This memo covers 9 point defects in crystals that contain cobalt. For each one the table gives the density of states near the Fermi level and substitution energy, calculated with LDA in GPAW 26.7.0.

| crystal | crystal structure | defect | DOS within 0.4 eV of the Fermi level (states/eV per atom) | substitution energy (eV) |
|---|---|---|---|---|
| CoSi2 | fluorite | Zn-doped, cell of 24 atoms | 0.243 | 2.44 |
| Co3NiSi8 | Pm-3m | Sb-doped, cell of 24 atoms | 0.231 | 1.72 |
| TiNbCo4 | F-43m | Au-doped, cell of 24 atoms | 1.325 | 1.09 |
| CdCoSb2S2 | Pm | P-doped, cell of 24 atoms | 0.407 | 0.97 |
| ZrCo2 | cubic Laves | Nb-doped, cell of 24 atoms | 1.222 | 0.66 |
| CoNiSi4 | R-3m | Ga-doped, cell of 24 atoms | 0.218 | 0.56 |
| CoNi3Si8 | C2/m | Pt-doped, cell of 36 atoms | 0.204 | 0.20 |
| Al10CoMo | R-3 | Pt-doped, cell of 48 atoms | 0.467 | −0.60 |
| Co2Pd | CdI2 type | Ga-doped, cell of 27 atoms | 1.035 | −0.99 |

Au-doped TiNbCo4 has the highest density of states near the Fermi level in the table, at 1.325 states/eV per atom, and Pt-doped CoNi3Si8 the lowest density of states near the Fermi level, at 0.204 states/eV per atom. There is no consistent pattern linking substitution energy to density of states near the Fermi level among these entries.

I treat the defects as neutral, with energies for exchanging atoms with the pure elements.